# Crystals of space group Amm2 that contain oxygen, with computed volume per atom, net spin moment per atom and band gap

The table below lists the volume per atom, net spin moment per atom and band gap of 10 crystals of space group Amm2 that contain oxygen, as calculated with PBE in the unnamed code. Unlike the other columns, the mean atomic mass is obtained from the formula alone and was not calculated.

| crystal | volume per atom (Å³) | mean atomic mass (u) | net moment per atom (μB) | band gap (eV) |
|---|---|---|---|---|
| Be3CoO4 | 8.52 | 18.7 | 0.4 | 0.17 |
| Be3CuO4 | 8.46 | 19.3 | 0.1 | 0.00 |
| NbMoO5 | 13.76 | 38.4 | 0.1 | 0.00 |
| ZrFe2WO8 | 14.06 | 42.9 | 0.8 | 0.20 |
| ZrCo2WO8 | 14.08 | 43.4 | 0.7 | 0.21 |
| VWO5 | 12.75 | 45.0 | 0.1 | 0.00 |
| Ba2Ca2TiRuO8 | 14.25 | 45.1 | 0.1 | 0.00 |
| Rb3KNi2O4 | 23.04 | 47.7 | 0.4 | 1.04 |
| HfCo2WO8 | 13.99 | 50.7 | 0.7 | 0.22 |
| SrNd4PbO8 | 16.77 | 71.4 | 0.9 | 0.54 |

The largest volume per atom in the table is found for Rb3KNi2O4, at 23.04 Å³, and the smallest volume per atom for Be3CuO4, at 8.46 Å³. As a rule, though not without exceptions, the volume per atom is larger for those crystals whose mean atomic mass is higher. Exceptions do occur. For VWO5, a mean atomic mass of 45.0 u is found together with a volume per atom of 12.75 Å³, and for ZrFe2WO8, a mean atomic mass of 42.9 u together with a volume per atom of 14.06 Å³. Thus VWO5 has the higher mean atomic mass, but its volume per atom is smaller. Another case of this kind is found when HfCo2WO8 is compared with ZrCo2WO8. The higher mean atomic mass belongs to HfCo2WO8 (50.7 u versus 43.4 u), but a volume per atom of 13.99 Å³ is obtained for it, which is smaller than the 14.08 Å³ of ZrCo2WO8.